Below are the density, density of states at the Fermi level and formation energy of 9 crystals that contain gallium. All values were calculated with r2SCAN in the unnamed code.

```
crystal            density (g/cm³)  DOS at the Fermi level (states/eV per atom)  formation energy (eV/atom)
Ga2HgSn (Cm)                  8.46                                        0.408                       0.136
AlGaSbN (P3m1)                5.06                                        0.314                       0.025
GaAs (NiAs type)              6.29                                        0.367                      −0.004
Ta2GaMo (Heusler)            13.25                                        1.250                      −0.035
Al2GaBSbAs5 (R3m)             4.59                                        0.261                      −0.104
Ga2PN (P3m1)                  4.91                                        0.068                      −0.289
Ga2Ni6B (P-62m)               8.76                                        0.622                      −0.293
YGa3N4 (Cmmm)                 6.82                                        0.009                      −0.508
Ga2CO (P3m1)                  5.64                                        0.114                      −0.583
```

As a tendency, the density increases with the density of states at the Fermi level, so crystals with a higher density of states at the Fermi level mostly show a higher density. AlGaSbN goes against this tendency: its density of states at the Fermi level is higher than that of YGa3N4 (0.314 states/eV per atom against 0.009 states/eV per atom), yet its density is lower (5.06 g/cm³ against 6.82 g/cm³).

The highest density of states at the Fermi level belongs to Ta2GaMo, at 1.250 states/eV per atom, while YGa3N4 has the lowest, at 0.009 states/eV per atom. For the 3 crystals that contain nitrogen, the mean density of states at the Fermi level comes to 0.130 states/eV per atom. The remaining crystals have a mean of 0.504 states/eV per atom.